## Maximum atomic spin moment and density of states near the Fermi level across crystals that contain lutetium

For this table we took 8 crystals that contain lutetium and ran r2SCAN calculations in VASP to get their maximum atomic spin moment and density of states near the Fermi level. The geometries came from an earlier relaxation with PBEsol.

| crystal | max. spin moment of an atom (μB) | DOS within 0.2 eV of the Fermi level (states/eV per atom) |
|---|---|---|
| LuScMn2O6 (P-3m1) | 3.72 | 0.068 |
| LuZnFeO4 (R3m) | 4.05 | 0.196 |
| LaLuFe2O6 (R32) | 3.73 | 0.348 |
| LuVHg (I4mm) | 2.81 | 0.383 |
| LuMn2Sb2 (P-3m1) | 3.87 | 0.499 |
| LuMn2AlAs (I4mm) | 2.59 | 0.541 |
| LuFe2 (cubic Laves) | 2.26 | 0.812 |
| CeLuMgGe2 (Cmmm) | 0.75 | 0.814 |

Crystals whose density of states near the Fermi level was higher usually had a maximum atomic spin moment that was smaller, with some exceptions. LuMn2Sb2 and LuScMn2O6 were among the cases that broke the trend. With 0.499 states/eV per atom, LuMn2Sb2 had a density of states near the Fermi level that was higher than the 0.068 states/eV per atom of LuScMn2O6, and still its maximum atomic spin moment of 3.87 μB was larger than the 3.72 μB of LuScMn2O6. The 3 crystals that contain oxygen had a mean maximum atomic spin moment of 3.83 μB, compared with 2.46 μB for the others. LuZnFeO4 stood out with the largest maximum atomic spin moment of the set, 4.05 μB, and CeLuMgGe2 with the smallest maximum atomic spin moment, 0.75 μB. The density of states near the Fermi level alone did not settle the maximum atomic spin moment. LuFe2 at 0.812 states/eV per atom and CeLuMgGe2 at 0.814 states/eV per atom were close in density of states near the Fermi level, yet their maximum atomic spin moments were 2.26 μB and 0.75 μB.